We calculated the density of states near the Fermi level and Fermi velocity of 7 crystals of two elements with WC in FLEUR, and the results are listed below. Before these calculations, all structures were relaxed with PBEsol. Unlike the other columns, the mean atomic mass needs no calculation: it comes straight from the formula.

| crystal | structure | DOS within 0.2 eV of the Fermi level (states/eV per atom) | mean atomic mass (u) | mean Fermi velocity (×10⁵ m/s) |
|---|---|---|---|---|
| Ni3Pt | Cu3Au type | 1.616 | 92.8 | 2.567 |
| TiAs | NiAs type | 0.828 | 61.4 | 2.699 |
| HfTa3 | Cmmm | 1.473 | 180.3 | 3.791 |
| AuPt3 | Cu3Au type | 1.046 | 195.6 | 4.049 |
| BaSi2 | CdI2 type | 0.363 | 64.5 | 5.908 |
| Zn3Au | R-3m | 0.277 | 98.3 | 10.152 |
| ZnAg | WC type | 0.302 | 86.6 | 11.594 |

The density of states near the Fermi level and the Fermi velocity mostly pull in opposite directions here: a higher density of states near the Fermi level usually comes with a lower Fermi velocity. Not every crystal fits, though. HfTa3 has a higher density of states near the Fermi level than TiAs (1.473 states/eV per atom against 0.828 states/eV per atom), yet a higher Fermi velocity (3.791 ×10⁵ m/s against 2.699 ×10⁵ m/s). Looking down the Fermi velocity column, the largest value belongs to ZnAg (11.594 ×10⁵ m/s) and the smallest to Ni3Pt (2.567 ×10⁵ m/s).